I have now computed Poisson's ratio, bulk modulus and mean nearest-neighbour distance for 9 crystals that contain copper with MACE-MPA-0, running MACE, and the results are collected in the following table. I list the mean atomic mass for reference. It comes from the chemical formula, not from the calculations.

| crystal | Poisson's ratio | mean atomic mass (u) | bulk modulus (GPa) | mean nearest-neighbour distance (Å) |
|---|---|---|---|---|
| ZnCu2GeTe4 (Ama2) | 0.32 | 97 | 44.23 | 2.61 |
| CaZn4Cu (Cmmm) | 0.27 | 61 | 61.36 | 2.67 |
| CuAg3O2 (R-3m) | 0.49 | 70 | 64.39 | 1.97 |
| CuAg2Sn (Pm) | 0.38 | 99 | 74.51 | 2.84 |
| Al3Cu (P4/mmm) | 0.38 | 36 | 99.39 | 2.67 |
| Cu3Sn (P6_3/mmc) | 0.35 | 77 | 105.40 | 2.64 |
| Ti2AlNiCu12 (Fmm2) | 0.35 | 59 | 138.03 | 2.55 |
| Fe2CoCu (Cmmm) | 0.33 | 59 | 161.05 | 2.52 |
| CuRh (Pmma) | 0.33 | 83 | 163.35 | 2.58 |

The values of Poisson's ratio do not follow the mean atomic mass in any obvious way.